The c-axis lattice thermal conductivity at 300 K and Grüneisen parameter given here for 12 crystals of three elements come from PBEsol calculations in VASP.

```
crystal   structure  c-axis lattice thermal conductivity at 300 K (W/(m K))  Grüneisen parameter at 300 K
AlIn3P4        P3m1                                                      25                           0.5
CaHgO2         R-3m                                                      20                           0.9
Al2GaN3       P-3m1                                                      17                           1.8
Na2BrCl      P4/mmm                                                       2                           1.7
Al4AsP3        P3m1                                                      26                           0.4
MgZnTe2        P3m1                                                       7                           0.6
Ga2CdS4         I-4                                                       8                           0.6
Al3As2P        P3m1                                                      38                           0.5
Al3GaSb4      I-42m                                                      30                           0.5
Al2BP3         P3m1                                                      28                           0.5
CaMgO2         R-3m                                                      16                           1.6
Al2AsP        P-4m2                                                      47                           0.5
```

C-axis lattice thermal conductivity at 300 K and Grüneisen parameter tend to run opposite ways: a higher c-axis lattice thermal conductivity at 300 K mostly means a smaller Grüneisen parameter. Al2GaN3 is an exception: its c-axis lattice thermal conductivity at 300 K is higher than that of MgZnTe2 (17 W/(m K) against 7 W/(m K)), yet its Grüneisen parameter is larger (1.8 against 0.6). Likewise, the c-axis lattice thermal conductivity at 300 K of Al3As2P is higher than that of Al4AsP3 (38 W/(m K) against 26 W/(m K)), while its Grüneisen parameter is larger (0.5 against 0.4). The c-axis lattice thermal conductivity at 300 K averages 37 W/(m K) among the 3 crystals that contain arsenic and 17 W/(m K) among the others. Al2AsP has the highest c-axis lattice thermal conductivity at 300 K in the table (47 W/(m K)), Na2BrCl the lowest c-axis lattice thermal conductivity at 300 K (2 W/(m K)).